### The electron affinity, ionisation energy, surface energy and band gap of films that contain tungsten as calculated

The electron affinity, ionisation energy, surface energy and band gap shown in the table for 7 films that contain tungsten are not measured but computed, using PBEsol as implemented in VASP 6.6.1.

```
crystal       crystal structure   film  electron affinity (eV)  ionisation energy (eV)  surface energy (J/m²)  band gap (eV)
HfWO4(100)               P4/nmm  3.5 Å                     3.6                   3.772                    1.0          0.191
TiWO4(100)                 Imm2  8.0 Å                     3.3                   3.561                    0.6          0.213
WTeO6(10-10)                R-3  4.4 Å                     7.6                   8.739                    0.7          1.123
TiWO5(100)               Pmn2_1  7.6 Å                     4.9                   6.975                    0.6          2.102
MgWO4(110)             I4_1/amd  9.5 Å                     3.4                   7.268                    0.5          3.897
SrWO4(001)               I4_1/a  5.9 Å                     2.5                   7.060                    0.4          4.534
BaWO4(110)             I4_1/amd  5.7 Å                     2.5                   7.140                    0.4          4.652
```

The table suggests that the band gap runs against the surface energy, so that a higher surface energy generally goes along with a smaller band gap. WTeO6(10-10) and TiWO4(100) run against this tendency. WTeO6(10-10) has the higher surface energy (0.7 J/m² against 0.6 J/m²), while its band gap of 1.123 eV is larger than the 0.213 eV of TiWO4(100). The band gap ranges from 0.191 eV for HfWO4(100) up to 4.652 eV for BaWO4(110), so these two crystals mark the smallest and the largest band gap in the table.